For 19 crystals that contain antimony, the table gives the bulk modulus and Young's modulus as obtained from MACE-MPA-0 calculations carried out with MACE.

\begin{tabular}{lrr}
\hline
crystal & bulk modulus (GPa) & Young's modulus (GPa) \\
\hline
GaBiSb2Se6 (P1) & 13 & 14.87 \\
Y2Mg3Sb4 (P-43m) & 43 & 15.32 \\
GaBi2SbTe6 (Cm) & 21 & 19.83 \\
Na4Mg4Sb3P (Cm) & 26 & 30.63 \\
K2La2BiSb (Pmm2) & 31 & 37.51 \\
AlIn2Sb2N (P3m1) & 51 & 37.89 \\
GaIn5SbAs5 (Cm) & 50 & 57.50 \\
Al2Ga2In4Sb3As5 (Amm2) & 51 & 59.98 \\
Al5BSb6 (P3m1) & 58 & 65.21 \\
GaAlSb2 (Pmn2\_1) & 51 & 65.95 \\
Al2BSb2As (Cm) & 69 & 73.54 \\
Ca4BiSbO (I4mm) & 44 & 75.52 \\
AlBSbAs (Pm) & 75 & 76.23 \\
InCu9SnSb (P4mm) & 106 & 87.26 \\
Al3SbAsP (Cm) & 74 & 89.42 \\
Al2Ni6BiSb (Pmm2) & 125 & 118.04 \\
Ba4BiSb2AsO12 (I4/mmm) & 120 & 154.68 \\
InFe2Co4Sb (R-3m) & 181 & 156.11 \\
TaSiSb (P4/nmm) & 178 & 251.01 \\
\hline
\end{tabular}

The highest Young's modulus in the table belongs to TaSiSb (251.01 GPa), the lowest to GaBiSb2Se6 (14.87 GPa). On the whole, the Young's modulus is higher where the bulk modulus is higher. AlIn2Sb2N and Ca4BiSbO show that the rule can fail. The bulk modulus is higher for AlIn2Sb2N (51 GPa) than for Ca4BiSbO (44 GPa), whereas the Young's modulus is lower for AlIn2Sb2N (37.89 GPa) than for Ca4BiSbO (75.52 GPa). In bulk modulus, InFe2Co4Sb and TaSiSb hardly differ (181 GPa against 178 GPa). In Young's modulus, however, they are well apart, at 156.11 GPa and 251.01 GPa.